**Computed density, formation energy and mean nearest-neighbour distance of crystals that contain yttrium**

The density, formation energy and mean nearest-neighbour distance in the following table were computed in MACE with MACE-MPA-0, for 9 crystals that contain yttrium. I added the mean atomic mass for comparison. It comes from the formula, not from the calculations.

```
crystal        structure  density (g/cm³)  mean atomic mass (u)  formation energy (eV/atom)  mean nearest-neighbour distance (Å)
Y4Sb2O            I4/mmm            5.991                 87.88                       -1.49                               2.6924
LaYMgO4             Aem2            5.590                 45.16                       -3.30                               2.1154
LuYO3               P3m1            7.802                 62.37                       -3.70                               2.2505
YSn2         cubic Laves            6.527                108.78                       -0.25                               3.2622
Y2O3                Pnma            5.689                 45.16                       -3.59                               2.2900
YAl3N4                Cm            3.736                 28.23                       -1.30                               1.9463
Y4Sc2AlInN8           P1            5.469                 43.71                       -1.38                               2.1830
Y3SbC              Pm-3m            5.704                 80.10                       -0.68                               2.6451
YTi2AuO6          Pmn2_1            6.477                 47.76                       -2.72                               1.9599
```

Looking down the columns, the crystals with the larger mean nearest-neighbour distance usually also have the higher mean atomic mass. This does not hold for Y4Sc2AlInN8 and YTi2AuO6. Although Y4Sc2AlInN8 has a larger mean nearest-neighbour distance, 2.1830 Å against 1.9599 Å, its mean atomic mass of 43.71 u is lower than the 47.76 u of YTi2AuO6.